## Table of band gaps: crystals that contain yttrium

For 15 crystals that contain yttrium, the band gaps were calculated with rSCAN, using VASP 6.6.1. The values are collected below. Before these calculations, the structures had been relaxed with PBE. The mean atomic mass is not a calculated result. It follows directly from the formula.

```json
[
  {"crystal": "YGa2InN4 (Pmm2)", "band gap (eV)": 0.4, "mean atomic mass (u)": 49.9},
  {"crystal": "Y2O3 (Pbcn)", "band gap (eV)": 4.9, "mean atomic mass (u)": 45.2},
  {"crystal": "YGaN2 (P3m1)", "band gap (eV)": 1.2, "mean atomic mass (u)": 46.7},
  {"crystal": "YScInN3 (I4mm)", "band gap (eV)": 1.1, "mean atomic mass (u)": 48.5},
  {"crystal": "La2LuYO6 (P3m1)", "band gap (eV)": 3.9, "mean atomic mass (u)": 63.8},
  {"crystal": "Cs2LiYCl6 (Fm-3m)", "band gap (eV)": 5.5, "mean atomic mass (u)": 57.4},
  {"crystal": "Y2AgGe2 (P4/mbm)", "band gap (eV)": 0.0, "mean atomic mass (u)": 86.2},
  {"crystal": "YHF (half-Heusler)", "band gap (eV)": 0.0, "mean atomic mass (u)": 36.3},
  {"crystal": "YSc2InN4 (Pmm2)", "band gap (eV)": 1.2, "mean atomic mass (u)": 43.7},
  {"crystal": "Y3AlO6 (R3)", "band gap (eV)": 5.2, "mean atomic mass (u)": 39.0},
  {"crystal": "YScAl2Ga4N8 (I-4m2)", "band gap (eV)": 2.1, "mean atomic mass (u)": 36.2},
  {"crystal": "YScO3 (cubic perovskite)", "band gap (eV)": 2.8, "mean atomic mass (u)": 36.4},
  {"crystal": "YInN2 (P4/nmm)", "band gap (eV)": 1.1, "mean atomic mass (u)": 57.9},
  {"crystal": "YTaN2F2 (P-4m2)", "band gap (eV)": 2.2, "mean atomic mass (u)": 56.0},
  {"crystal": "YSc6InN8 (C2/m)", "band gap (eV)": 0.8, "mean atomic mass (u)": 36.6}
]
```

For YHF the mean atomic mass is 36.3 u and the band gap 0.0 eV. For YScO3 the mean atomic mass is about the same, 36.4 u, but the band gap is 2.8 eV. In this table the mean atomic mass and the band gap show no clear relation. The mean band gap is 4.2 eV for the 4 crystals that contain oxygen and 1.4 eV for those that do not.